This brief covers 10 crystals that contain indium. For each, it gives maximum zone-centre phonon frequency without LO shift, volume per atom, minimum direct gap and bulk modulus. The values come from LDA calculations run in SIESTA.

| crystal | structure | max. phonon at Γ, no LO shift (cm⁻¹) | volume per atom (Å³) | minimum direct gap (eV) | bulk modulus (GPa) |
|---|---|---|---|---|---|
| ScInN2 | P4/mmm | 524 | 11.725 | 1.0 | 202 |
| InBPN | R3m | 988 | 13.585 | 0.2 | 139 |
| InAgO2 | R-3m | 626 | 14.353 | 1.1 | 136 |
| ScInN2 | P3m1 | 572 | 14.509 | 1.7 | 143 |
| In2SeS | C2/m | 272 | 23.369 | 0.6 | 43 |
| ScInSe3 | P6_3/mmc | 320 | 25.553 | 0.1 | 66 |
| GaInSe2 | P6_3mc | 277 | 25.659 | 0.3 | 38 |
| InSe | P6_3/mmc | 236 | 28.428 | 0.2 | 34 |
| GaIn3Te2Se2 | Cm | 250 | 30.380 | 0.2 | 27 |
| InAlSb2 | P3m1 | 314 | 31.256 | 0.5 | 52 |

ScInN2 (P4/mmm) has the highest bulk modulus in the table: 202 GPa. GaIn3Te2Se2 has the lowest: 27 GPa. Sorting by bulk modulus roughly sorts by maximum zone-centre phonon frequency without LO shift too. The crystals with a higher bulk modulus mostly show a higher maximum zone-centre phonon frequency without LO shift. Compare ScInN2 (P4/mmm) with InBPN. The bulk modulus of ScInN2 (P4/mmm) is higher, at 202 GPa against 139 GPa. The maximum zone-centre phonon frequency without LO shift of ScInN2 (P4/mmm) is lower, at 524 cm⁻¹ against 988 cm⁻¹. This breaks the trend.